**Crystals of space group P3m1 that contain selenium: calculated volume per atom and density**

The table below lists the calculated volume per atom and density of 10 crystals of space group P3m1 that contain selenium. All values were obtained with LDA in CP2K 2026.2.

```json
[
  {"crystal": "Zn4SeS3", "volume per atom (Å³)": 19.464, "density (g/cm³)": 4.657},
  {"crystal": "Zn2SeS", "volume per atom (Å³)": 20.234, "density (g/cm³)": 4.961},
  {"crystal": "TiSn2Se4S2", "volume per atom (Å³)": 22.199, "density (g/cm³)": 5.529},
  {"crystal": "Ga4Se3S", "volume per atom (Å³)": 23.005, "density (g/cm³)": 4.943},
  {"crystal": "GaBiTeSe2", "volume per atom (Å³)": 25.592, "density (g/cm³)": 7.322},
  {"crystal": "GaInSe2", "volume per atom (Å³)": 25.862, "density (g/cm³)": 5.498},
  {"crystal": "Sb4SeS", "volume per atom (Å³)": 26.211, "density (g/cm³)": 6.315},
  {"crystal": "Cd6TeSeS4", "volume per atom (Å³)": 26.326, "density (g/cm³)": 5.305},
  {"crystal": "Cd4TeSe3", "volume per atom (Å³)": 29.018, "density (g/cm³)": 5.824},
  {"crystal": "Hg3Te2Se", "volume per atom (Å³)": 31.961, "density (g/cm³)": 8.104}
]
```

Among these crystals, Hg3Te2Se has the largest volume per atom at 31.961 Å³, while Zn4SeS3 has the smallest at 19.464 Å³. As a rule, though not without exceptions, a higher density goes along with a larger volume per atom in this set.

The trend does not hold for GaBiTeSe2 and Cd6TeSeS4. Although the density of GaBiTeSe2, 7.322 g/cm³, is higher than that of Cd6TeSeS4, 5.305 g/cm³, its volume per atom is smaller, at 25.592 Å³ against 26.326 Å³. Since density is the mean atomic mass divided by the volume per atom, it can be computed directly from these two values. With u and Å³ as units, a factor of 1.6605 converts the result to g/cm³. The mean volume per atom is 28.224 Å³ among the 4 crystals that contain tellurium and 22.829 Å³ among the rest.